For 6 crystals of space group I-4 that contain oxygen we calculated the minimum direct gaps with HSEsol, using VASP. The results are collected in the table below. Structural relaxation was done separately, with PBE, ahead of the calculations reported here. The mean atomic mass is listed for reference only. It is taken from the formula and was not calculated.

```
crystal	mean atomic mass (u)	minimum direct gap (eV)
VBi2SbO8	59.89	3.531
VBi2AsO8	55.98	3.652
SnSiO4	35.13	5.105
AlPO4	20.33	7.448
SiO2	20.03	7.464
SiCO4	17.35	9.078
```

Of the crystals listed, SiCO4 has the largest minimum direct gap (9.078 eV) and VBi2SbO8 has the smallest minimum direct gap (3.531 eV). If you order the rows by mean atomic mass, the minimum direct gap column comes out in reverse order, without a single exception. Splitting the table by whether the crystals contain silicon gives a mean minimum direct gap of 7.216 eV for those 3 crystals and 4.877 eV for the rest.